**Crystals that contain magnesium: computed shear modulus, Poisson's ratio, longitudinal speed of sound and mean nearest-neighbour distance**

The table lists 21 crystals that contain magnesium. For each, the shear modulus, Poisson's ratio, longitudinal speed of sound and mean nearest-neighbour distance come from rigid-ion Morse calculations run in LAMMPS.

\begin{tabular}{lrrrrr}
\hline
crystal & structure & shear modulus (GPa) & Poisson's ratio & longitudinal speed of sound (km/s) & mean nearest-neighbour distance (Å) \\
\hline
Mg3ZnSiGeO8 & P3m1 & 30 & 0.3710 & 6.1 & 1.7746 \\
MgZnO2 & P-4m2 & 34 & 0.3851 & 6.5 & 1.9706 \\
Mg2Zn3O5 & R3m & 35 & 0.3848 & 6.4 & 1.9664 \\
Mg2Zn5O7 & R3m & 36 & 0.3846 & 6.2 & 1.9651 \\
MgZn4O5 & P6\_3mc & 37 & 0.3805 & 6.1 & 1.9657 \\
MgTiO3 & C2/m & 38 & 0.3757 & 7.3 & 1.8912 \\
MgZn5O6 & Cm & 38 & 0.3807 & 6.1 & 1.9620 \\
MgZn5O6 & P3m1 & 38 & 0.3805 & 6.1 & 1.9650 \\
MgZnSiO4 & I2\_12\_12\_1 & 38 & 0.3661 & 6.9 & 1.7144 \\
Mg3ZnGe4O12 & C2 & 43 & 0.2175 & 5.1 & 1.7774 \\
MgZn3Sn2O8 & R-3m & 50 & 0.3552 & 6.0 & 1.9676 \\
MgZn3Si4O12 & C2 & 52 & 0.2503 & 6.3 & 1.6747 \\
Mg4SiGe2SnO12 & P1 & 54 & 0.3114 & 6.8 & 1.8123 \\
MgGeO3 & Cm & 59 & 0.3144 & 7.0 & 1.8274 \\
CaMgFe4O8 & R3m & 60 & 0.3455 & 7.5 & 1.9629 \\
Mg2SnO4 & Imma & 63 & 0.3056 & 6.9 & 2.0346 \\
CaMgSn2O6 & R3 & 66 & 0.2945 & 6.5 & 2.0547 \\
Mg2Zr3TiO10 & Cm & 71 & 0.3070 & 7.9 & 1.9955 \\
MgZrTiO5 & Cmc2\_1 & 74 & 0.3004 & 8.1 & 1.9536 \\
MgAl4CoO8 & F-43m & 82 & 0.3272 & 8.9 & 1.9160 \\
MgO & rock salt & 101 & 0.2503 & 9.3 & 2.1201 \\
\hline
\end{tabular}

As a tendency, a higher shear modulus goes with a higher longitudinal speed of sound. Not every pair follows the tendency. MgZn3Sn2O8 has a higher shear modulus than MgZnO2 (50 GPa against 34 GPa), yet its longitudinal speed of sound of 6.0 km/s is lower than the 6.5 km/s of MgZnO2.